# A table of band gaps for crystals that contain gallium

We calculated the band gaps for 9 crystals that contain gallium, using SCAN in GPAW 26.7.0, and collected the results in the table that follows. Before any of this, the structures had been relaxed with a different method, r2SCAN. We didn't calculate the mean atomic mass. You can read it off the chemical formula.

```
crystal	structure	band gap (eV)	mean atomic mass (u)
LiGa2Pd	Pm-3m	0.00	63.2
LiGa2Pd	Heusler	0.00	63.2
GaAs	Pa-3	0.00	72.3
Ga2CuPS2	I-4m2	0.74	49.7
GaN	wurtzite	2.39	41.9
Al3GaH12	R-3m	2.58	10.2
AlGaB4N6	Pm	3.38	18.7
GaAlN2	P3m1	3.46	31.2
Cs2AlGaS4	C2	3.74	61.3
```

Looking across the table, a higher mean atomic mass tends to come with a smaller band gap. The tendency does not hold for every pair. Cs2AlGaS4 has the higher mean atomic mass (61.3 u against 10.2 u for Al3GaH12), yet its band gap of 3.74 eV is larger than that of Al3GaH12, at 2.58 eV. Averaged over the 4 crystals that contain aluminium, the band gap is 3.29 eV. For the remaining ones it is 0.63 eV.

Some of these crystals exist only on paper, and calculations of this kind don't show whether all of them can be made.